The table lists band gap and ionisation energy for 12 films with (110) faces, calculated with r2SCAN+rVV10 in VASP 6.6.1. All structures had been relaxed with PBEsol before these calculations.

```
crystal	crystal structure	film	band gap (eV)	ionisation energy (eV)
InAs(110)	–	9 Å, As at the surface	1.2	5.16
SiGe(110)	zinc blende	7.8 Å, H-capped	1.4	4.72
RbH(110)	rock salt	8.4 Å	2.7	3.31
GaAs(110)	–	10 Å, As at the surface	1.0	5.22
SnSe2(110)	I-42d	8.2 Å	1.4	6.20
CsCl(110)	rock salt	7.3 Å	4.7	5.63
Be3Te2Se(110)	–	12 Å, Se at the surface	2.0	5.43
AgCl(110)	rock salt	15.4 Å	1.4	5.70
Hg2TeSe(110)	Pmc2_1	7.8 Å	0.8	5.26
Sn4PbSe5(110)	I4/mmm	9.0 Å	0.3	4.11
Cd2SeS(110)	P4/mmm	13.8 Å	0.2	5.26
MgO(110)	rock salt	4.5 Å	1.8	4.64
```

- Between ionisation energy and band gap the table shows no evident link.
- Similar ionisation energy, different band gap: CsCl(110) at 5.63 eV and 4.7 eV, AgCl(110) at 5.70 eV and 1.4 eV.
- For the 5 crystals that contain selenium, mean band gap is 0.9 eV. For all others it is 2.0 eV.
- Band gap spans from 0.2 eV for Cd2SeS(110) to 4.7 eV for CsCl(110).